The volume per atom and net spin moment per atom given here for 8 crystals that contain iron are computed values. They come from PBE calculations carried out with Quantum ESPRESSO. The mean atomic mass in the table comes from the formula alone. No calculation was needed for it.

```
crystal    structure  volume per atom (Å³)  net moment per atom (μB)  mean atomic mass (u)
Fe14CoNi        Cmmm                  11.6                       2.3                  56.2
GaFe6Bi        P-6m2                  13.8                       1.8                  76.7
FeCu5Sn6         R-3                  19.1                       0.1                  90.5
Mg3FeB8         Cmmm                   9.0                       0.1                  17.9
K2FeCuH6      P4/mmm                  11.3                       0.2                  20.4
TaFeGe2O6      Fm-3m                  11.5                       0.1                  47.8
FeGe          P6/mmm                  14.4                       0.7                  64.2
CrFe2Ni         P4mm                  11.4                       1.2                  55.6
```

- The volume per atom of FeCu5Sn6 is the largest in this set, at 19.1 Å³. At the other end, Mg3FeB8 has a volume per atom of 9.0 Å³.
- The volume per atom generally increases with the mean atomic mass. This holds for most, though not necessarily all, of the crystals.
- GaFe6Bi and FeGe run against this trend. GaFe6Bi has the higher mean atomic mass (76.7 u against 64.2 u). Yet its volume per atom is smaller, at 13.8 Å³ against 14.4 Å³.